# Computed Fermi velocity and density of states near the Fermi level for a set of elemental crystals

The table holds Fermi velocity and density of states near the Fermi level for 16 elemental crystals. The values come from rSCAN calculations run in Quantum ESPRESSO 7.5. All calculations use structures relaxed earlier with r2SCAN.

```
crystal,structure,mean Fermi velocity (×10⁵ m/s),DOS within 0.2 eV of the Fermi level (states/eV per atom)
Pd,P6_3/mmc,2.4,2.133
Pt,P6_3/mmc,3.6,1.657
Pt,R-3m,3.7,1.724
La,hcp,3.8,1.789
La,fcc,4.2,1.700
W,fcc,4.8,1.292
Cs,hcp,5.7,1.205
Cs,bcc,5.8,1.228
Nb,bcc,5.8,1.447
Cs,fcc,5.9,1.203
Pt,I4/mmm,6.9,1.078
Cu,hcp,10.3,0.303
Cu,bcc,11.6,0.289
Cu,fcc,11.8,0.276
Ag,P6_3/mmc,14.3,0.264
Ag,bcc,14.5,0.269
```

On the whole, as Fermi velocity rises, density of states near the Fermi level falls, with some departures. The tendency fails for La (hcp) and Pt (P6_3/mmc). Although La (hcp) has the higher Fermi velocity (3.8 ×10⁵ m/s against 3.6 ×10⁵ m/s), its density of states near the Fermi level is higher (1.789 states/eV per atom against 1.657 states/eV per atom). Of all entries, Ag (bcc) has the highest Fermi velocity, at 14.5 ×10⁵ m/s, and Pd the lowest, at 2.4 ×10⁵ m/s.